Young's modulus, longitudinal speed of sound and volume per atom of crystals of space group R-3m, as calculated

What you see in the table are the Young's modulus, longitudinal speed of sound and volume per atom of 10 crystals of space group R-3m, calculated with SevenNet-0 using SevenNet.

```
crystal    Young's modulus (GPa)  longitudinal speed of sound (km/s)  volume per atom (Å³)
CdPbSe2                     53.6                               3.294                26.707
Zr4HfC2O3                  121.2                               5.633                12.665
Sn2TeSe                     46.9                               3.175                30.197
Nb7Cu6                     113.7                               5.070                15.165
Sc3GaN4                    263.1                               8.395                10.959
CoCu                       136.7                               4.967                11.426
ScAuO2                      89.3                               4.737                14.255
LiCoIrSi                   158.9                               5.040                11.585
Rb2Al2SO3                   73.5                               5.702                20.444
Zr2Hf3N5                   256.0                               6.029                11.933
```

In general, a higher longitudinal speed of sound comes with a higher Young's modulus in this table, with some exceptions. Rb2Al2SO3 and CoCu go against the trend. Rb2Al2SO3 has the higher longitudinal speed of sound of the two (5.702 km/s versus 4.967 km/s), but its Young's modulus of 73.5 GPa is lower than the 136.7 GPa we get for CoCu.